### Point defects in crystals that contain nitrogen: maximum shift of a host atom, defect formation energy and density of states near the Fermi level

The numbers in this table are calculated, not measured: maximum shift of a host atom, defect formation energy and density of states near the Fermi level for 12 point defects in crystals that contain nitrogen, from r2SCAN runs in the unnamed code.

| crystal | crystal structure | defect | max. shift of a host atom (Å) | defect formation energy (eV) | DOS within 0.4 eV of the Fermi level (states/eV per atom) |
|---|---|---|---|---|---|
| Ta2Nb3N5 | P-6m2 | Nb-on-Ta antisite, cell of 40 atoms | 0.01 | 0.0 | 0.1 |
| ZrHfTi2N4 | Pmmm | Hf-on-Zr antisite, cell of 32 atoms | 0.02 | −0.1 | 0.4 |
| WMoN2 | P3m1 | Mo-on-W antisite, cell of 36 atoms | 0.03 | −0.2 | 0.6 |
| HfTi3CN3 | R3m | Ti-on-Hf antisite, cell of 32 atoms | 0.04 | −0.1 | 0.4 |
| Hf3InN4 | Pm-3m | Hf-on-In antisite, cell of 32 atoms | 0.06 | −4.6 | 0.3 |
| TaNb3N4 | Imm2 | Nb vacancy (site 2 of 2), cell of 31 atoms | 0.08 | 2.2 | 0.2 |
| In2CN | R-3m | C vacancy, cell of 27 atoms | 0.10 | −3.3 | 0.3 |
| TiTaCN | R3m | Ti vacancy, cell of 27 atoms | 0.14 | 3.8 | 0.2 |
| Sc8N5 | R-3m | Sc vacancy (site 3 of 4), cell of 51 atoms | 0.14 | 5.1 | 0.4 |
| Ta3Nb4VN8 | Cm | Nb vacancy (site 3 of 4), cell of 31 atoms | 0.15 | 3.7 | 0.2 |
| Hf8C3N5 | C2/m | Hf vacancy (site 2 of 4), cell of 31 atoms | 0.16 | 4.9 | 0.2 |
| Sc5PN4 | R-3m | Sc vacancy (site 3 of 3), cell of 29 atoms | 0.18 | 6.7 | 0.1 |

Roughly speaking, maximum shift of a host atom follows defect formation energy: a higher defect formation energy mostly goes with a larger maximum shift of a host atom. Compare the Nb-on-Ta antisite in Ta2Nb3N5 with the Hf-on-In antisite in Hf3InN4: defect formation energy is 0.0 eV and −4.6 eV, maximum shift of a host atom is 0.01 Å and 0.06 Å. So the Nb-on-Ta antisite in Ta2Nb3N5 has the higher defect formation energy but the smaller maximum shift of a host atom. The Sc vacancy in Sc5PN4 comes out with the largest maximum shift of a host atom, 0.18 Å. The smallest maximum shift of a host atom belongs to the Nb-on-Ta antisite in Ta2Nb3N5, at 0.01 Å.

Defect energies are for neutral defects, with atoms exchanged with the pure elements.